# Table of formation energy, lattice parameter a and density for crystals of space group I-42d

Using SIESTA 5.4.2 at the optB88-vdW level, the formation energy, lattice parameter a and density were obtained for 8 crystals of space group I-42d. They are listed below.

| crystal | formation energy (eV/atom) | a (Å) | density (g/cm³) |
|---|---|---|---|
| Ge2SnN4 | −0.0152 | 7.164 | 5.90 |
| GePbP2 | 0.1091 | 6.913 | 5.65 |
| GeSnP2 | 0.1481 | 6.780 | 4.35 |
| SiSnP2 | 0.0114 | 6.697 | 3.82 |
| CdGeP2 | −0.0841 | 5.843 | 4.34 |
| Al2GeSe | −0.4879 | 5.822 | 3.42 |
| ZnSiP2 | −0.3093 | 5.456 | 3.27 |
| CuSiP2 | −0.0902 | 5.352 | 3.43 |

There is a general tendency for the density to increase with the lattice parameter a. The tendency does not hold for SiSnP2 and CdGeP2. Although SiSnP2 has the larger lattice parameter a of the two (6.697 Å, 5.843 Å), its density of 3.82 g/cm³ is lower than the 4.34 g/cm³ of CdGeP2.